For this table we took 12 crystals of space group Pmmm and ran PBE calculations in VASP to get their volume per atom, net spin moment per atom, density and density of states near the Fermi level.

| crystal | volume per atom (Å³) | net moment per atom (μB) | density (g/cm³) | DOS within 0.2 eV of the Fermi level (states/eV per atom) |
|---|---|---|---|---|
| Al2Ni3Pt3 | 13.27 | 0.2 | 12.76 | 0.763 |
| CoCu3 | 11.72 | 0.4 | 8.84 | 0.874 |
| Ni2PdPt | 13.32 | 0.5 | 13.05 | 1.511 |
| Ni7Pd | 11.50 | 0.6 | 9.33 | 1.683 |
| AlCo2Ni | 11.41 | 0.7 | 7.41 | 1.292 |
| SrMnSO | 19.51 | 1.0 | 4.06 | 0.315 |
| MnZnPd2 | 14.74 | 1.1 | 9.38 | 0.307 |
| Co2NiPd | 12.15 | 1.2 | 9.67 | 1.220 |
| MnCoNiPt | 12.68 | 1.4 | 12.04 | 1.220 |
| Mn2HgGe | 15.91 | 1.5 | 10.00 | 0.738 |
| MnFeCo5Pt | 11.94 | 1.8 | 10.44 | 1.195 |
| MnFeNiPt | 13.10 | 1.8 | 11.55 | 1.072 |

Here net spin moment per atom did not follow volume per atom in either direction in any clear way.

We kept in mind that PBE usually overestimates volumes slightly, so its densities run slightly low.